This table presents the Fermi velocity and elastic constant C11 of 8 crystals with the Heusler structure that contain germanium. The values were computed with r2SCAN using the unnamed code.

| crystal | mean Fermi velocity (×10⁵ m/s) | C11 (GPa) |
|---|---|---|
| RuWGe2 | 3.6 | 323 |
| Ac2ZnGe | 4.1 | 73 |
| MnNi2Ge | 5.1 | 182 |
| IrWGe2 | 5.1 | 384 |
| VRuGe2 | 6.4 | 261 |
| ZnNi2Ge | 6.9 | 193 |
| PtWGe2 | 7.2 | 351 |
| LiPd2Ge | 7.7 | 143 |

At the upper end of the range of Fermi velocities stands LiPd2Ge with 7.7 ×10⁵ m/s, and at the lower end RuWGe2 with 3.6 ×10⁵ m/s. Knowing the Fermi velocity of a crystal in the table gives little indication of its elastic constant C11.